### Table of arsenic-doped crystals with maximum gap near the Fermi level, substitution energy and change in volume per atom

Below are 13 arsenic-doped crystals. Their maximum gap near the Fermi level, substitution energy and change in volume per atom were calculated with PBEsol. The program was VASP 6.6.1.

```
crystal,crystal structure,defect,max. gap near the Fermi level (eV),substitution energy (eV),change in volume (%)
Ru4Si3Ge,R3,"As-doped, cell of 32 atoms",0.20,0.511,0.256
SiC,wurtzite,"As-doped, cell of 48 atoms",1.85,4.190,2.920
Ga2InN3,R3,"As-doped, cell of 24 atoms",0.57,1.471,5.856
Al3Sb2P,Imm2,"As-doped, cell of 30 atoms",0.79,0.180,0.785
MgZnCdTe3,P6_3mc,"As-doped, cell of 36 atoms",0.88,1.635,-1.517
BaMg2Bi2,P-3m1,"As-doped, cell of 30 atoms",0.59,-0.573,-1.789
GaIn3P4,Amm2,"As-doped, +2.25% biaxial strain in the (001) plane, cell of 32 atoms",0.37,-0.047,0.486
ZnSnBi2O6,R3,"As-doped, cell of 40 atoms",2.98,0.605,0.688
CdTe,wurtzite,"As-doped, cell of 36 atoms",0.65,1.403,-1.352
CdSb2O6,P-31m,"As-doped, cell of 27 atoms",1.54,0.701,-2.183
Al2GaP3,Imm2,"As-doped, cell of 30 atoms",1.43,0.265,0.769
Al2In2SbP3,Pm,"As-doped, cell of 32 atoms",0.67,0.098,0.739
Cd2SeS,R3m,"As-doped, +0.5% biaxial strain in the (0001) plane, cell of 28 atoms",0.54,2.234,0.101
```

No crystal in the table has a change in volume per atom above that of As-doped Ga2InN3, which is 5.856 %. No crystal has one below that of As-doped CdSb2O6, which is -2.183 %. Sort the crystals by change in volume per atom. The maximum gap near the Fermi level then follows no clear trend. 3 crystals in the table contain gallium. Their mean change in volume per atom is 2.370 %. The mean for the others is -0.135 %.

Defects are treated as neutral. The reference for exchanged atoms is the pure elements.